### Density, formation energy and volume per atom of crystals that contain phosphorus

The density, formation energy and volume per atom reported here for 11 crystals that contain phosphorus are calculated values. I obtained them with PBE+D3(BJ), as implemented in VASP 6.6.1, and list them in the table.

```
crystal    structure  density (g/cm³)  formation energy (eV/atom)  volume per atom (Å³)
ZrPtP2Br2         Pm              6.5                       -0.74                 21.78
Mg3AsP          Cmme              2.7                       -0.46                 21.89
Bi2PSe3         P3m1              7.4                       -0.18                 25.69
Hg2PCl          P3m1              6.8                       -0.11                 28.49
P4Se5S            Cm              4.4                       -0.02                 20.61
BSbP2          P-3m1              4.8                        0.03                 16.87
SnAs2P2I2        R3m              5.6                        0.06                 24.64
AsP2            Pa-3              4.1                        0.15                 18.34
InB2P3         P-6m2              4.0                        0.25                 16.00
ScB7P8         P-6m2              2.4                        0.27                 15.78
Ga4AsPN2        Imm2              4.3                        0.54                 19.99
```

On the whole, the volume per atom falls as the formation energy rises: where the formation energy is higher, the volume per atom is mostly smaller. An exception is Hg2PCl: its formation energy of -0.11 eV/atom is higher than that of ZrPtP2Br2 (-0.74 eV/atom), but its volume per atom is larger, 28.49 Å³ compared with 21.78 Å³.